The table lists volume per atom and density for 8 crystals of space group Fmmm that contain carbon, calculated with PBE in VASP. The mean atomic mass column comes from the chemical formula, not from the calculations.

```
crystal,volume per atom (Å³),density (g/cm³),mean atomic mass (u)
Hf4C,21.70,11.11,145
WC,16.13,10.08,98
Zr2C,16.88,6.38,65
Ti2NbC3,12.80,4.86,37
Ti2C,15.45,3.86,36
Si2C,13.16,2.87,23
SiC2,12.15,2.37,17
Mg2C,15.11,2.22,20
```

Crystals with a higher density mostly have a higher mean atomic mass as well. An exception: SiC2 has a higher density than Mg2C (2.37 g/cm³, 2.22 g/cm³), while its mean atomic mass of 17 u is lower than the 20 u of Mg2C. Why Mg2C is less dense than SiC2 even with heavier atoms: each atom of Mg2C has 15.11 Å³, each atom of SiC2 only 12.15 Å³. As density is mean atomic mass over volume per atom, that accounts for it. Of all entries, Hf4C shows the highest density (11.11 g/cm³) and Mg2C the lowest (2.22 g/cm³).